### Substitution energy and distance to the site's neighbours of point defects in crystals that contain indium

This table holds calculated substitution energy and distance to the site's neighbours for 11 point defects in crystals that contain indium. The method was PBEsol, and the program GPAW.

| crystal | crystal structure | defect | substitution energy (eV) | mean distance to neighbours (Å) |
|---|---|---|---|---|
| MgIn2S4 | I4_1/amd | Sn-doped, cell of 28 atoms | 0.85 | 2.67 |
| InSb | zinc blende | Hg-doped, cell of 32 atoms | 0.51 | 2.78 |
| Ga2InAs3 | Imm2 | Ge-doped, cell of 30 atoms | 1.09 | 2.48 |
| AlIn3As2P2 | Cmm2 | Sn-doped, cell of 32 atoms | 1.68 | 2.69 |
| Ga2InBAs4 | Pm | Sn-doped, cell of 32 atoms | 0.83 | 2.68 |
| AlIn3P4 | R3m | Fe-doped, cell of 32 atoms | 2.34 | 2.36 |
| ScIn3N4 | Pm-3m | Hg-doped, cell of 32 atoms | 7.00 | 2.42 |
| In4SnS8 | R3m | P-doped, cell of 26 atoms | 2.24 | 2.60 |
| AlInAsP | R3m | Sn-doped, cell of 28 atoms | 1.13 | 2.59 |
| GaInS3 | R32 | Cd-doped, cell of 30 atoms | 1.28 | 2.64 |
| ScInN2 | P4/mmm | Ge-doped, cell of 32 atoms | 5.54 | 2.50 |

The data indicate that a smaller distance to the site's neighbours is usually found alongside a higher substitution energy. Compared with Ge-doped Ga2InAs3, Sn-doped AlIn3As2P2 has a higher substitution energy, 1.68 eV against 1.09 eV. Its distance to the site's neighbours, however, is larger: 2.69 Å against 2.48 Å. The substitution energy ranges from 0.51 eV for Hg-doped InSb to 7.00 eV for Hg-doped ScIn3N4. The defects considered carry no charge, and the pure elements serve as the reference for added or removed atoms.